**Calculated maximum zone-centre phonon frequency without LO shift, mean nearest-neighbour distance and minimum optical phonon frequency of crystals of space group Imm2**

Consider the following 20 crystals of space group Imm2. Their maximum zone-centre phonon frequency without LO shift, mean nearest-neighbour distance and minimum optical phonon frequency were calculated using MACE at the MACE-MPA-0+D3(BJ) level, and the results are given in the table.

```
crystal	max. phonon at Γ, no LO shift (cm⁻¹)	mean nearest-neighbour distance (Å)	min. optical phonon at Γ (cm⁻¹)
SiCO4	1239.58	1.4413	-176.0
Si2SnCO8	2388.03	1.5832	71.6
AlGa2N3	703.25	1.9080	160.1
TiAl2PbO6	791.76	1.9260	-194.4
YTiAl2O6	781.10	1.9270	-140.7
YScAl2O6	763.58	1.9388	-78.0
CaSc2TiO6	681.42	1.9702	80.0
Mg3Zn4O7	589.21	1.9753	58.0
Zn2CdSnO4	525.65	2.0749	-108.2
ZnCdSn2O4	529.74	2.0983	-35.9
YScInN3	527.17	2.2918	127.0
Be4CdTe4S	535.32	2.3524	55.5
Al3As2P	406.09	2.3893	99.8
Al3SbAs2	342.91	2.4777	78.9
Ga3SbAs2	255.48	2.4871	61.3
Al3BiAs2	344.87	2.4989	67.7
Al2InSbAs2	344.68	2.5159	60.1
LaSc3S6	377.53	2.5294	-70.0
In5SbAs2P2	315.42	2.6073	35.7
LaSc3Se6	248.99	2.6590	-45.5
```

At one end of the range of mean nearest-neighbour distances stands LaSc3Se6, with 2.6590 Å. At the other end is SiCO4, with 1.4413 Å. Crystals with a higher maximum zone-centre phonon frequency without LO shift tend, on the whole, to have a smaller mean nearest-neighbour distance. Compare Be4CdTe4S with Zn2CdSnO4. The maximum zone-centre phonon frequency without LO shift of Be4CdTe4S is higher (535.32 cm⁻¹ against 525.65 cm⁻¹), while its mean nearest-neighbour distance is larger (2.3524 Å against 2.0749 Å). Before going further, check the phonon frequencies in the table for negative values. By convention these denote imaginary frequencies, which show that the structure is not stable as it stands.